The following table holds calculated maximum gap near the Fermi level and defect formation energy for 10 point defects in crystals that contain tellurium. The calculations used PBEsol and were run in GPAW.

| crystal | crystal structure | defect | max. gap near the Fermi level (eV) | defect formation energy (eV) |
|---|---|---|---|---|
| WTeSe | – | Se-on-Te antisite, sheet, cell of 36 atoms | 1.4 | −0.8 |
| CsGaTe2 | C2/c | Li interstitial, cell of 33 atoms | 1.3 | 0.1 |
| Zn5TeSeS3 | Imm2 | Se-on-S antisite (site 2 of 3), cell of 30 atoms | 1.1 | 0.3 |
| GeBi2Te4 | – | Ge-on-Bi antisite (site 1 of 2), sheet, cell of 28 atoms | 0.5 | 0.3 |
| GaTe | – | Te-on-Ga antisite (site 2 of 3), sheet, cell of 36 atoms | 0.5 | 1.4 |
| ZnTe | P6_3mc | Zn vacancy (site 1 of 3), cell of 35 atoms | 1.0 | 1.5 |
| HgCdTe2 | P3m1 | Te vacancy (next to 3 Cd and 1 Hg), cell of 35 atoms | 0.3 | 1.9 |
| Cd2TeSe | P-4m2 | Cd vacancy, cell of 31 atoms | 0.5 | 2.6 |
| Zn5Te3S2 | R3m | Zn-on-Te antisite (site 3 of 3), cell of 30 atoms | 0.4 | 3.1 |
| KLiTe | P4/nmm | Li-on-Te antisite, +1.5% biaxial strain in the (001) plane, cell of 24 atoms | 0.6 | 4.6 |

On the whole, a higher defect formation energy goes with a smaller maximum gap near the Fermi level. The tendency does not hold for the Li-on-Te antisite in KLiTe and the Te vacancy in HgCdTe2. Although the Li-on-Te antisite in KLiTe has a higher defect formation energy (4.6 eV, compared with 1.9 eV), its maximum gap near the Fermi level is larger: 0.6 eV against 0.3 eV.

A mean maximum gap near the Fermi level of 1.0 eV is found for the 3 crystals that contain selenium, compared with 0.7 eV for the rest. Of the crystals in the table, the Se-on-Te antisite in WTeSe has the largest maximum gap near the Fermi level, 1.4 eV, and the Te vacancy in HgCdTe2 the smallest maximum gap near the Fermi level, 0.3 eV.